Table of mean nearest-neighbour distance and formation energy: crystals of space group I4/mmm that contain silicon

For this sheet I ran PBEsol calculations in ABINIT on 10 crystals of space group I4/mmm that contain silicon. The table gives the resulting mean nearest-neighbour distance and formation energy.

```
crystal	mean nearest-neighbour distance (Å)	formation energy (eV/atom)
YNbSi4	2.6316	-0.16
MoSi2	2.5878	-0.60
ScNbSi4	2.5878	-0.25
TiNbSi4	2.5610	-0.18
YPd2Si2	2.5253	-1.01
ZrPt2Si2	2.4730	-0.89
ZrPd2Si2	2.4694	-0.86
HfPd2Si2	2.4570	-0.77
ZrNi2Si2	2.3748	-0.90
SiO2	1.6072	-2.86
```

In most cases, the crystal with the larger mean nearest-neighbour distance also has the higher formation energy. The tendency does not hold for YPd2Si2 and HfPd2Si2: although the mean nearest-neighbour distance of YPd2Si2 (2.5253 Å) is larger than that of HfPd2Si2 (2.4570 Å), the formation energy of YPd2Si2 (-1.01 eV/atom) is lower than that of HfPd2Si2 (-0.77 eV/atom). Of the crystals in the table, 3 contain niobium. Their mean formation energy is -0.20 eV/atom, against -1.13 eV/atom for the remaining ones.